Listed are 11 films with (11-20) faces with their electron affinity, minimum direct gap and ionisation energy, all calculated with revTPSS as implemented in VASP. All crystal structures are those relaxed with r2SCAN before the present runs.

```
crystal          crystal structure    film  electron affinity (eV)  minimum direct gap (eV)  ionisation energy (eV)
MgSe(11-20)               wurtzite   8.4 Å                   3.158                    3.214                    6.37
AgHF2(11-20)                  R-3m   5.5 Å                   3.552                    2.171                    5.72
CdSe(11-20)               wurtzite   6.4 Å                   3.921                    1.958                    5.88
AlP(11-20)                wurtzite  11.6 Å                   3.889                    1.905                    5.79
Al3In2P5(11-20)                R3m   8.0 Å                   4.108                    1.658                    5.54
SnPb2Se3(11-20)              P-3m1   4.3 Å                   3.218                    1.545                    4.61
InSb(11-20)               wurtzite   4.6 Å                   3.603                    1.455                    5.06
MgHgTe2(11-20)                 R3m   6.9 Å                   3.864                    1.439                    5.30
LiBC(11-20)               P6_3/mmc   5.5 Å                   3.214                    0.892                    4.10
Sn3TeSe2(11-20)              P-3m1   8.7 Å                   3.771                    0.888                    4.55
Sn3Te2Se(11-20)              P-3m1   8.7 Å                   3.870                    0.780                    4.57
```

The electron affinity ranges from 3.158 eV for MgSe(11-20) to 4.108 eV for Al3In2P5(11-20). No clear link between electron affinity and ionisation energy appears among these crystals. A close electron affinity, 3.889 eV against 3.870 eV, does not give AlP(11-20) and Sn3Te2Se(11-20) a close ionisation energy, which is 5.79 eV against 4.57 eV.